The table collects the calculated formation energy, density and mean nearest-neighbour distance of 12 crystals of space group P-62m, obtained with SevenNet-0 as implemented in SevenNet 0.13.0.

| crystal | formation energy (eV/atom) | density (g/cm³) | mean nearest-neighbour distance (Å) |
|---|---|---|---|
| Mg2SnF6 | -2.955 | 3.7 | 2.0745 |
| Hg2SnF6 | -1.744 | 6.9 | 2.1582 |
| TaNb5C3N3 | -0.729 | 8.9 | 2.2020 |
| Ni6Si2B | -0.491 | 7.5 | 2.2297 |
| CrFeAs | -0.182 | 7.8 | 2.3896 |
| CoWGe | -0.087 | 12.9 | 2.4068 |
| Ti2P | -1.148 | 4.8 | 2.5236 |
| Zr6TiTe2 | -0.424 | 7.0 | 2.8986 |
| SmCdPd | -0.688 | 8.9 | 2.9259 |
| GdMgGa | -0.497 | 6.0 | 2.9360 |
| K5NaSe3 | -0.984 | 2.3 | 3.1077 |
| Lu8Te | -0.259 | 9.8 | 3.2219 |

Values of the density range from 2.3 g/cm³ for K5NaSe3 to 12.9 g/cm³ for CoWGe. In most cases, the density is higher where the formation energy is higher. An exception to this tendency is provided by Zr6TiTe2 and TaNb5C3N3: Zr6TiTe2 has the higher formation energy of the two (-0.424 eV/atom against -0.729 eV/atom), yet its density (7.0 g/cm³) is lower than that of TaNb5C3N3 (8.9 g/cm³).